I calculated the entropy at 298 K, Poisson's ratio and Young's modulus of 8 crystals of space group P4/mmm that contain sulfur with PET-OMAD-S. The program used was UPET. The results are collected in the table.

```
crystal  entropy at 298 K (J/(K·mol of atoms))  Poisson's ratio  Young's modulus (GPa)
Sc2SeS                                   28.69            0.281                    125
Mg2SeS                                   30.04            0.223                    115
Y2SeS                                    32.96            0.342                     90
Ca2SeS                                   31.97            0.226                     89
SrCaS2                                   31.91            0.238                     88
Sr2SeS                                   37.97            0.249                     73
Ba2SeS                                   43.61            0.266                     56
Ba2TeS                                   47.99            0.273                     50
```

The entropy at 298 K and the Young's modulus seem to move in opposite directions. There may be exceptions to this. One exception can be seen when Y2SeS is compared with SrCaS2. Y2SeS has the higher entropy at 298 K, 32.96 J/(K·mol of atoms) against 31.91 J/(K·mol of atoms). But its Young's modulus is higher, 90 GPa against 88 GPa. Sc2SeS has a Young's modulus of 125 GPa. This is the highest Young's modulus in the table. Ba2TeS has the lowest Young's modulus, at 50 GPa.